## Defect formation energy and density of states near the Fermi level of point defects in crystals that contain aluminium

Here are 10 point defects in crystals that contain aluminium with their defect formation energy and density of states near the Fermi level. Every value comes from a PBE calculation in VASP 6.6.1.

| crystal | crystal structure | defect | defect formation energy (eV) | DOS within 0.4 eV of the Fermi level (states/eV per atom) |
|---|---|---|---|---|
| AlCu | C2/m | Al-on-Cu antisite (site 1 of 3), cell of 30 atoms | 0.52 | 0.23 |
| Al2CuAg | P2/m | Ag vacancy, cell of 31 atoms | 0.60 | 0.36 |
| KLaAl8 | C2/m | Al vacancy (site 3 of 4), cell of 29 atoms | 0.83 | 0.34 |
| TiAl6W | P4/mmm | C interstitial, cell of 33 atoms | 1.23 | 0.34 |
| LuAl8Cu4 | I4/mmm | Al-on-Cu antisite, cell of 26 atoms | 1.26 | 0.34 |
| HfTaAlC | P-3m1 | C vacancy (next to 6 Hf), cell of 31 atoms | 2.98 | 0.40 |
| AlGaAsN | P3m1 | As-on-Al antisite (1-fold site), cell of 32 atoms | 2.98 | 0.11 |
| Al5NiPt2Ru2 | P4mm | Al vacancy (next to 6 Al, 4 Pt and 4 Ru), cell of 39 atoms | 2.99 | 0.50 |
| AlRu | CsCl type | Al vacancy, cell of 31 atoms | 3.03 | 0.87 |
| AlMo3 | Pm-3n | Al vacancy, cell of 31 atoms | 3.68 | 0.48 |

Crystals with a higher defect formation energy tend to have a higher density of states near the Fermi level as well, though not in every case. The As-on-Al antisite in AlGaAsN breaks this: its defect formation energy is higher than that of the Ag vacancy in Al2CuAg, 2.98 eV against 0.60 eV, yet its density of states near the Fermi level is lower, 0.11 states/eV per atom against 0.36 states/eV per atom. The As-on-Al antisite in AlGaAsN and the Al vacancy in Al5NiPt2Ru2 have nearly the same defect formation energy, 2.98 eV and 2.99 eV, but clearly different densities of states near the Fermi level, 0.11 states/eV per atom and 0.50 states/eV per atom.